The following table gives minimum direct gaps for 10 crystals that contain copper. These are calculated values, obtained with FLEUR at the LDA level. The crystal structures were relaxed beforehand with PBEsol. The mean atomic mass is not a calculated result: it follows directly from the chemical formula.

| crystal | minimum direct gap (eV) | mean atomic mass (u) |
|---|---|---|
| Li2CuCl3 (P-3m1) | 2.41 | 30.63 |
| AlCuO2 (P6_3/mmc) | 2.52 | 30.63 |
| YCuO2 (R-3m) | 2.68 | 46.11 |
| LaCuO2 (R-3m) | 2.42 | 58.61 |
| Ga2Cu2TeS3 (C2) | 0.51 | 61.29 |
| TaCu3S4 (P-43m) | 2.29 | 62.48 |
| LaCuSO (P4/nmm) | 1.51 | 62.63 |
| BaCu2S2 (I4/mmm) | 0.35 | 65.71 |
| NaCuTe (P4/nmm) | 0.55 | 71.38 |
| BaCuTeF (P4/nmm) | 0.83 | 86.87 |

A higher mean atomic mass tends to go with a smaller minimum direct gap, although not in every case. This does not hold for every pair. LaCuSO has the higher mean atomic mass (62.63 u against 61.29 u for Ga2Cu2TeS3), yet its minimum direct gap is larger: 1.51 eV against 0.51 eV. Splitting the table, the 3 crystals that contain tellurium give a mean minimum direct gap of 0.63 eV and the others 2.03 eV. At the top of the range for minimum direct gap is YCuO2, with 2.68 eV. At the bottom is BaCu2S2, with 0.35 eV.